The table lists the elastic constant C11 and minimum optical phonon frequency of 17 crystals that contain gallium, which I calculated with MACE-MPA-0+D3(BJ) in MACE.

```
crystal               C11 (GPa)  min. optical phonon at Γ (cm⁻¹)
ScAl2GaO6 (R3)            384.8                           190.59
La2AlGaO6 (R-3)           320.2                            47.41
Y2AlGaO6 (R-3)            271.8                            41.29
YGaIn2O6 (R3)             267.2                           132.62
AlGaBi2O6 (R-3)           257.8                            72.84
Al3GaS6 (R3)              171.5                           107.02
Ga5AsP4 (R3m)             144.9                            49.68
Al2Ga3As4P (R3m)          141.2                            46.50
Al4GaSb4P (R3m)           104.5                            36.01
Y2GaInS6 (P-6m2)           90.2                          -135.84
Ga3B2SbAs4 (R3m)           89.5                            32.07
Al3Ga5Se8 (P3m1)           88.5                            14.98
Y2GaInSe6 (P-6m2)          74.1                           -85.54
GaTlSeS (P3m1)             66.6                            17.93
Ga2Tl2TeSe3 (P3m1)         53.7                            14.06
GaIn3Te4 (P3m1)            52.2                            16.00
Na2GaH4ClO4 (P4/nmm)       40.2                            49.02
```

The minimum optical phonon frequency ranges from -135.84 cm⁻¹ for Y2GaInS6 to 190.59 cm⁻¹ for ScAl2GaO6. Crystals with a higher elastic constant C11 mostly have a higher minimum optical phonon frequency as well.

This does not hold for Y2GaInS6 and Na2GaH4ClO4. With 90.2 GPa against 40.2 GPa, Y2GaInS6 has the higher elastic constant C11, yet its minimum optical phonon frequency is lower: -135.84 cm⁻¹ against 49.02 cm⁻¹. Y2GaInS6 and Al3Ga5Se8 are almost equal in elastic constant C11, at 90.2 GPa and 88.5 GPa. Their minimum optical phonon frequencies, -135.84 cm⁻¹ and 14.98 cm⁻¹, are clearly apart. A reminder on reading the table: I write imaginary phonon frequencies with a minus sign, and a structure with any of them is not stable in this form.